## Results on band gap and volume per atom for crystals that contain tungsten

Below are the band gap and volume per atom of 13 crystals that contain tungsten. All values come from GFN1-xTB calculations run in tblite.

| crystal | structure | band gap (eV) | volume per atom (Å³) |
|---|---|---|---|
| ZrW2S6 | P3m1 | 0.000 | 18.257 |
| NbWMoS6 | Cm | 0.000 | 16.677 |
| TaNbW2S8 | Cmmm | 0.000 | 18.887 |
| WS2 | P2_1/c | 0.000 | 17.062 |
| NbW3SeS7 | Cm | 0.000 | 17.022 |
| NbWMo2Se8 | P3m1 | 0.000 | 19.020 |
| PtW3S8 | P-6m2 | 0.000 | 16.880 |
| W4SeS7 | P3m1 | 1.234 | 17.252 |
| W3MoSe3S5 | Cm | 1.309 | 17.819 |
| W2Se3S | Pmn2_1 | 1.411 | 18.328 |
| W4Se5S3 | Cm | 1.472 | 18.106 |
| WMoS4 | Pmma | 1.477 | 17.323 |
| WSeS | P6_3mc | 1.518 | 17.764 |

At 19.020 Å³, the volume per atom of NbWMo2Se8 is the largest in the set, while NbWMoS6 comes lowest with 16.677 Å³. In this table, volume per atom and band gap show no clear relation to each other.